## Shear modulus and transverse speed of sound of crystals of space group Fmm2, a worked exercise

The shear modulus and transverse speed of sound of 15 crystals of space group Fmm2 appear in the table that follows. They come from calculations with SevenNet-l3i5, carried out in SevenNet. The mean atomic mass column is obtained from the formula alone, not from the computed results.

\begin{tabular}{lrrr}
\hline
crystal & shear modulus (GPa) & transverse speed of sound (km/s) & mean atomic mass (u) \\
\hline
Fe2SnPb3 & 16 & 1.197 & 142 \\
Fe2Sn3Pb & 19 & 1.417 & 113 \\
ZnAg2GeSe2S2 & 15 & 1.703 & 72 \\
CdCu2SiSe2S2 & 22 & 2.132 & 61 \\
Li2ZnGeSe2S2 & 16 & 2.139 & 47 \\
V4Co2Ni2SiGe3 & 35 & 2.291 & 57 \\
Al12Ni2Rh6Ir3Ru & 52 & 2.414 & 72 \\
V4Co2Ni2Si3Ge & 43 & 2.682 & 50 \\
W3SiGe5 & 85 & 2.707 & 105 \\
Al12Ni2Rh6IrRu3 & 62 & 2.770 & 65 \\
Al2Ga2As3P & 32 & 2.803 & 56 \\
W3Si2Ge4 & 92 & 2.869 & 100 \\
W3Si4Ge2 & 96 & 3.026 & 90 \\
Al2GaIn5P8 & 38 & 3.062 & 59 \\
Al2Ga2AsP3 & 38 & 3.281 & 45 \\
\hline
\end{tabular}

The highest transverse speed of sound in the table belongs to Al2Ga2AsP3, at 3.281 km/s, and the lowest to Fe2SnPb3, at 1.197 km/s. Crystals with a higher shear modulus tend, on the whole, to have a higher transverse speed of sound as well. This does not hold for every pair. Although the shear modulus of W3SiGe5 (85 GPa) is higher than that of Al2GaIn5P8 (38 GPa), the transverse speed of sound of W3SiGe5 is lower: 2.707 km/s against 3.062 km/s. Comparing Al12Ni2Rh6Ir3Ru with Al2Ga2As3P gives another exception. Although Al12Ni2Rh6Ir3Ru has the higher shear modulus, at 52 GPa against 32 GPa, its transverse speed of sound of 2.414 km/s is lower than the 2.803 km/s found for Al2Ga2As3P. Calculations of this sort leave open whether all of these crystals can be made. Some of them exist only on paper.